Mean nearest-neighbour distance and work function of films that contain silver

So what we're looking at is mean nearest-neighbour distance and work function for 12 films that contain silver, all calculated with PBEsol in VASP.

| crystal | crystal structure | film | mean nearest-neighbour distance (Å) | work function (eV) |
|---|---|---|---|---|
| Ca2GaAg(010) | Amm2 | 6.1 Å | 2.8664 | 3.2 |
| YAgSb2(100) | P4/nmm | 8.6 Å | 2.8838 | 4.2 |
| AgIrGe2(100) | Pmn2_1 | 5.5 Å | 2.4493 | 4.4 |
| LiCo2AgO4(010) | C2/m | 4.3 Å | 1.8751 | 4.4 |
| CuAgAuSn(11-20) | P3m1 | 8.4 Å | 2.5676 | 4.5 |
| TaAgW3(010) | Cm | 4.6 Å | 2.6303 | 4.6 |
| NiAg3(111) | Cu3Au type | 9.0 Å | 2.6979 | 4.7 |
| CrAgTe2(11-20) | P-3m1 | 6.3 Å | 2.6813 | 4.8 |
| NiAg(10-10) | R-3m | 6.2 Å | 2.4930 | 4.8 |
| AgAu2(0001) | – | 7 Å, Au at the surface | 2.8521 | 5.0 |
| Ag3SeO2(101) | – | 8 Å, Se at the surface | 2.1342 | 5.2 |
| AgPt3(111) | Cu3Au type | 4.5 Å | 2.7165 | 5.4 |

For mean nearest-neighbour distance and work function, there's no clear pattern across the table.